Table of net spin moment per atom, formation energy and volume per atom for crystals of space group C2/m

For 16 crystals of space group C2/m, net spin moment per atom, formation energy and volume per atom were calculated with PBE+U using VASP. The results are listed below.

| crystal | net moment per atom (μB) | formation energy (eV/atom) | volume per atom (Å³) |
|---|---|---|---|
| GdMg8In4 | 0.000 | -0.11 | 23.9 |
| KLi7Ni2O6 | 0.000 | -1.73 | 11.3 |
| MgFe3Si2O8 | 0.000 | -2.47 | 11.2 |
| Li3MnNi4O8 | 0.000 | -1.66 | 9.0 |
| MnTl4Fe3O8 | 0.063 | -1.34 | 14.9 |
| Li5MnCo4O10 | 0.200 | -1.83 | 8.4 |
| Zn2Cr3CoO8 | 0.214 | -2.07 | 10.6 |
| Ni2WMoO8 | 0.333 | -1.85 | 12.8 |
| Ni3Bi2SbO9 | 0.335 | -1.36 | 12.7 |
| Cs2Ta4Fe2O13 | 0.381 | -2.86 | 15.3 |
| KCr2Ir2O8 | 0.385 | -1.73 | 12.5 |
| Gd5Sb2BrO10 | 0.389 | -3.19 | 16.4 |
| Li7Cr5O12 | 0.542 | -2.32 | 9.0 |
| Li2Co2TeO6 | 0.545 | -1.73 | 10.9 |
| Mn4Tl2O9 | 0.807 | -1.59 | 13.5 |
| Gd2Ni5B4 | 1.298 | -0.48 | 12.1 |

Knowing net spin moment per atom gives no clear indication of volume per atom for these crystals.